Young's modulus, transverse speed of sound, maximum zone-centre phonon frequency without LO shift and volume per atom for a set of crystals of space group Cmmm that contain palladium

The table lists the Young's modulus, transverse speed of sound, maximum zone-centre phonon frequency without LO shift and volume per atom of 8 crystals of space group Cmmm that contain palladium, calculated with MACE-MPA-0 in MACE 0.3.16.

| crystal | Young's modulus (GPa) | transverse speed of sound (km/s) | max. phonon at Γ, no LO shift (cm⁻¹) | volume per atom (Å³) |
|---|---|---|---|---|
| MnFePdPt | 166.8 | 2.32 | 234.9 | 14.552 |
| Co3Pd | 256.6 | 3.24 | 242.3 | 12.224 |
| Ni2PdPt | 212.9 | 2.48 | 246.0 | 13.289 |
| Co2NiPd | 267.1 | 3.31 | 259.5 | 12.242 |
| Fe4Co3Pd | 205.7 | 3.01 | 260.9 | 12.269 |
| Fe2Ni9Pd | 236.0 | 3.17 | 262.6 | 11.501 |
| Ni3Pd | 228.2 | 3.01 | 271.2 | 12.181 |
| Ni3PdSi8 | 90.8 | 2.57 | 316.5 | 14.269 |

Among these crystals, the transverse speed of sound is highest for Co2NiPd and lowest for MnFePdPt, at 3.31 km/s and 2.32 km/s respectively. On the whole, the transverse speed of sound and the Young's modulus rise together: where the transverse speed of sound is higher, the Young's modulus is mostly higher too. Fe4Co3Pd and Ni2PdPt go against this tendency. The transverse speed of sound of Fe4Co3Pd is higher (3.01 km/s against 2.48 km/s), while its Young's modulus is lower: 205.7 GPa against 212.9 GPa. A mean transverse speed of sound of 3.19 km/s is found for the 3 crystals that contain cobalt, against 2.71 km/s for all other entries.